### Films with (010) faces compared by mean nearest-neighbour distance, surface energy and density of states near the Fermi level

Calculations with r2SCAN in the unnamed plane-wave code gave the mean nearest-neighbour distance, surface energy and density of states near the Fermi level of the 11 films with (010) faces in this table.

| crystal | crystal structure | film | mean nearest-neighbour distance (Å) | surface energy (J/m²) | DOS within 0.2 eV of the Fermi level (states/eV per atom) |
|---|---|---|---|---|---|
| TiSi(010) | Pnma | 10.9 Å | 2.45 | 2.02 | 0.51 |
| Si4C(010) | C2/m | 5.2 Å | 1.95 | 1.34 | 0.29 |
| Nb2AsP(010) | Imm2 | 6.9 Å | 2.51 | 2.52 | 0.52 |
| NbWMo2(010) | Cmm2 | 9.1 Å | 2.69 | 2.98 | 0.75 |
| ZrTi7N4(010) | Amm2 | 3.5 Å | 2.02 | 2.43 | 0.83 |
| PdPtSiGe(010) | Pmc2_1 | 6.1 Å | 2.42 | 1.61 | 0.39 |
| ZrHfTiN3(010) | Imm2 | 4.4 Å | 2.16 | 1.58 | 0.51 |
| TiW7(010) | Cmmm | 8.9 Å | 2.69 | 3.36 | 0.84 |
| TiTaSi4(010) | Amm2 | 3.5 Å | 2.44 | 2.11 | 0.73 |
| TaW(010) | Cmmm | 6.9 Å | 2.74 | 3.04 | 0.88 |
| Ti2SiGe(010) | C2/m | 3.6 Å | 2.61 | 1.68 | 1.18 |

- The density of states near the Fermi level ranges from 0.29 states/eV per atom for Si4C(010) to 1.18 states/eV per atom for Ti2SiGe(010).
- As a tendency, the density of states near the Fermi level is higher where the mean nearest-neighbour distance is larger.
- Compare TiSi(010) and ZrTi7N4(010): TiSi(010) has the larger mean nearest-neighbour distance (2.45 Å, 2.02 Å), but the lower density of states near the Fermi level (0.51 states/eV per atom, 0.83 states/eV per atom).